# Computed elastic constant C33, band gap and effective electron mass of crystals that contain tin

Using the unnamed code with PBEsol, we computed the elastic constant C33, band gap and effective electron mass of 13 crystals that contain tin. The results are listed in the table.

\begin{tabular}{lrrrr}
\hline
crystal & structure & C33 (GPa) & band gap (eV) & electron mass (mₑ) \\
\hline
BeAg2SnS4 & I-4 & 84 & 0.85 & 0.157 \\
SnO2 & rutile & 404 & 0.92 & 0.180 \\
SrCaSn2O6 & P4/mmm & 316 & 1.54 & 0.210 \\
MgZnSn2O6 & R3 & 219 & 1.96 & 0.237 \\
Cs2Sn2O3 & R-3m & 33 & 0.86 & 0.277 \\
MgSn2Br6 & P-31m & 44 & 1.57 & 0.333 \\
Ba3TiSn2O9 & P-3m1 & 298 & 2.69 & 0.346 \\
SiSnC2 & P3m1 & 421 & 1.58 & 0.415 \\
Ba3Hf2SnO9 & P4/mmm & 324 & 2.78 & 0.435 \\
TiSnPb2O6 & P4mm & 127 & 2.23 & 0.483 \\
Ba4Zr3SnO12 & P4/mmm & 316 & 2.85 & 0.591 \\
Mg2TiSnO6 & R3 & 241 & 3.17 & 0.783 \\
La2SnPbO6 & R-3 & 117 & 2.35 & 0.971 \\
\hline
\end{tabular}

At the top end, the effective electron mass of La2SnPbO6 was 0.971 mₑ. At the bottom end was BeAg2SnS4, with an effective electron mass of 0.157 mₑ. Crystals with a larger band gap tended to have a larger effective electron mass as well. SrCaSn2O6 and Cs2Sn2O3 went against this. With 1.54 eV, SrCaSn2O6 had a larger band gap than Cs2Sn2O3, which had 0.86 eV. Even so, the effective electron mass of SrCaSn2O6, 0.210 mₑ, was smaller than that of Cs2Sn2O3, 0.277 mₑ.

As a rule, PBEsol gives band gaps that are smaller than those measured.